Table of ionisation energy and minimum direct gap, films that contain selenium

This table holds calculated ionisation energy and minimum direct gap for 6 films that contain selenium. The method was PBEsol+D3(BJ), and the program was VASP. Before these calculations, the geometries were relaxed with PBEsol.

```
crystal,crystal structure,film,ionisation energy (eV),minimum direct gap (eV)
MgZnSe2(11-20),R3m,6.1 Å,5.82,2.27
Sb4Te3Se3(010),C2/m,8.3 Å,4.92,0.88
CdSe(10-10),wurtzite,11.2 Å,5.68,1.14
K4TeSe(11-20),R-3m,5.6 Å,3.61,1.94
BaSeS3(100),P2_1/m,16.3 Å,4.79,1.08
Na2Li2TeSe(11-20),R3m,9.4 Å,4.47,2.24
```

Plotted against the ionisation energy, the minimum direct gap shows no clear pattern. The 3 crystals that contain tellurium have a mean ionisation energy of 4.33 eV. The rest average 5.43 eV. The ionisation energy is highest for MgZnSe2(11-20) and lowest for K4TeSe(11-20). The two values are 5.82 eV and 3.61 eV.